Outward shift of the neighbours and maximum shift of a host atom across aluminium vacancies

Here we have 18 aluminium vacancies, and for each one the table lists the outward shift of the neighbours and maximum shift of a host atom, all calculated with r2SCAN in VASP.

```
crystal,crystal structure,defect,mean outward shift of neighbours (Å),max. shift of a host atom (Å)
Al2GaSb2As,Imm2,"Al vacancy, cell of 29 atoms",-0.3,0.40
AlGa2Sb3,Pm,"Al vacancy (site 2 of 2), cell of 23 atoms",-0.2,0.26
GaAlAs2,P3m1,"Al vacancy (site 3 of 3), cell of 35 atoms",-0.2,0.19
Al2InBP4,P3m1,"Al vacancy (site 1 of 2), cell of 31 atoms",-0.1,0.28
Al5Ga3As8,Cm,"Al vacancy (site 2 of 4), cell of 31 atoms",-0.1,0.12
Al4SbAs2P,P3m1,"Al vacancy (next to 4 As), cell of 31 atoms",-0.1,0.14
AlGa2As3,Cmc2_1,"Al vacancy, cell of 23 atoms",-0.1,0.18
Al6GaSb2As5,R3m,"Al vacancy (site 6 of 6), cell of 41 atoms",-0.1,0.23
NbAl6W,Cmmm,"Al vacancy (site 2 of 3), cell of 31 atoms",-0.1,0.18
Al4CuRu,R-3m,"Al vacancy (4-fold site), cell of 23 atoms",-0.1,0.16
Al2Rh,P4/mmm,"Al vacancy, cell of 23 atoms",0.0,0.12
Al7Cu,C2/m,"Al vacancy (site 4 of 4), cell of 23 atoms",0.0,0.24
Al2Cu,P-3m1,"Al vacancy, cell of 26 atoms",0.0,0.04
TiAl3,C2/m,"Al vacancy (next to 12 Al), cell of 23 atoms",0.0,0.10
Al5Mo,P6_322,"Al vacancy (site 3 of 3), cell of 35 atoms",0.0,0.13
ScAl3C3,P6_3/mmc,"Al vacancy (4-fold site), cell of 41 atoms",0.1,0.29
ScAl2N3,Immm,"Al vacancy, cell of 29 atoms",0.1,0.20
AlInSbAs,P3m1,"Al vacancy (next to 4 As), cell of 35 atoms",0.2,0.29
```

Sorting these crystals by outward shift of the neighbours tells us nothing clear about their maximum shift of a host atom. Averaging the maximum shift of a host atom over the 5 crystals that contain antimony gives 0.26 Å. Over the others it gives 0.17 Å.